# Films that contain platinum: computed density of states near the Fermi level and surface energy

Below you find the density of states near the Fermi level and surface energy for 16 films that contain platinum. The numbers are calculated values. We used PBEsol in the unnamed plane-wave code.

| crystal | crystal structure | film | DOS within 0.2 eV of the Fermi level (states/eV per atom) | surface energy (J/m²) |
|---|---|---|---|---|
| AgPtBi2(10-10) | P-3m1 | 3.8 Å | 0.24 | 0.53 |
| PtTeSe(10-10) | P-3m1 | 17.0 Å | 0.43 | 0.76 |
| PdPt2Sn6(10-10) | P-3m1 | 15.7 Å | 0.47 | 0.88 |
| NiPtGe2(010) | P2_1/c | 11.9 Å | 0.35 | 1.25 |
| GaPt(110) | P2_13 | 6.9 Å | 0.31 | 1.34 |
| PdPtGe2(100) | Pmn2_1 | 5.5 Å | 0.51 | 1.38 |
| Al4CuPt(11-20) | R-3m | 4.1 Å | 0.63 | 1.49 |
| AuPt(11-20) | WC type | 12.5 Å | 0.61 | 1.64 |
| NiPtSiGe(100) | Pmn2_1 | 7.0 Å | 0.47 | 1.65 |
| Al5Ni2PtRu2(110) | P4/mmm | 8.5 Å | 0.53 | 1.91 |
| Ni3Pd2PtSi3(010) | Amm2 | 15.7 Å | 0.30 | 2.01 |
| Cu4Pt(001) | Immm | 6.5 Å | 0.45 | 2.06 |
| PdPt4(100) | C2/m | 12.0 Å | 1.79 | 2.17 |
| PdPtW(100) | Imm2 | 4.1 Å | 1.02 | 2.75 |
| Co3Ni2Pt(001) | I4_1/amd | 5.3 Å | 1.59 | 2.94 |
| V8Pt(101) | I4/mmm | 8.6 Å | 1.21 | 2.96 |

V8Pt(101) has the highest surface energy in the table, at 2.96 J/m². AgPtBi2(10-10) has the lowest surface energy, at 0.53 J/m². Compare the density of states near the Fermi level with the surface energy. On the whole, a higher density of states near the Fermi level comes with a higher surface energy.

PdPt2Sn6(10-10) and Ni3Pd2PtSi3(010) break the pattern. PdPt2Sn6(10-10) has the higher density of states near the Fermi level, at 0.47 states/eV per atom against 0.30 states/eV per atom. Its surface energy, 0.88 J/m², is lower than the 2.01 J/m² of Ni3Pd2PtSi3(010). Al4CuPt(11-20) and Cu4Pt(001) are another exception. Al4CuPt(11-20) has the higher density of states near the Fermi level (0.63 states/eV per atom against 0.45 states/eV per atom). Yet its surface energy is lower: 1.49 J/m² against 2.06 J/m².